The table lists the elastic constant C13 and volume per atom of 9 crystals of four elements, all calculated with SevenNet-l3i5 in SevenNet 0.13.0.

```
crystal     structure  C13 (GPa)  volume per atom (Å³)
Mg2Zn2AgAu      P-6m2      43.41                  17.9
Sr2YNbO6       P4/mmm      52.16                  15.2
ScZn2InO5    P6_3/mmc      84.24                  13.0
GaIn2AsN4         I-4     107.19                  14.4
YScAl2O6        P-3m1     142.61                  11.3
CoNiRu2Si8        R3m     154.51                  13.9
KRu2BiO6       P4/mmm     160.89                  12.5
HfNbCrN3         P3m1     166.28                  10.5
CrMoSiC           R3m     170.35                  12.0
```

The volume per atom ranges from 10.5 Å³ for HfNbCrN3 to 17.9 Å³ for Mg2Zn2AgAu. As a rule, the crystals with the higher elastic constant C13 show the smaller volume per atom. One exception involves KRu2BiO6 and YScAl2O6. Although KRu2BiO6 has the higher elastic constant C13, with 160.89 GPa against 142.61 GPa, its volume per atom of 12.5 Å³ is larger than that of YScAl2O6, 11.3 Å³.